**Crystals that contain molybdenum: calculated volume per atom, density, minimum direct gap and formation energy**

Listed below are volume per atom, density, minimum direct gap and formation energy for 9 crystals that contain molybdenum. None of the values is measured, since all come from rev-vdW-DF2 calculations in Quantum ESPRESSO 7.5.

```
crystal             volume per atom (Å³)  density (g/cm³)  minimum direct gap (eV)  formation energy (eV/atom)
MoTeSe (C2/m)                      23.22            7.210                      0.9                      −0.440
WMoTe2S2 (P3m1)                    21.60            7.678                      1.3                      −0.483
Mo4Te4Se3S (Pm)                    22.69            7.093                      0.9                      −0.455
W3MoTe2Se6 (P-6m2)                 21.86            8.714                      0.5                      −0.428
WMo3S8 (Imm2)                      17.92            5.622                      1.5                      −1.022
WMoSe2S2 (P3m1)                    19.29            7.201                      1.4                      −0.814
W3MoTeSe7 (P3m1)                   21.20            8.666                      1.0                      −0.504
WMo3S8 (Pmm2)                      17.92            5.622                      1.5                      −1.022
Mo4Te7S (Pm)                       24.65            7.348                      0.8                      −0.329
```

Crystals that contain tellurium number 6 in this table. Their mean density is 7.785 g/cm³, compared with 6.148 g/cm³ for the others. Where the minimum direct gap is larger, the density is usually lower. The trend does not hold for WMoTe2S2 relative to Mo4Te4Se3S. The minimum direct gap is larger for WMoTe2S2 (1.3 eV) than for Mo4Te4Se3S (0.9 eV). The density of WMoTe2S2 (7.678 g/cm³) is nonetheless higher than that of Mo4Te4Se3S (7.093 g/cm³). Another exception involves W3MoTeSe7 and Mo4Te7S. Here W3MoTeSe7 has a larger minimum direct gap, 1.0 eV versus 0.8 eV. Its density of 8.666 g/cm³ is still higher than the 7.348 g/cm³ of Mo4Te7S. Whether every crystal listed here can be synthesised is not settled by such calculations. Some are known only from theory.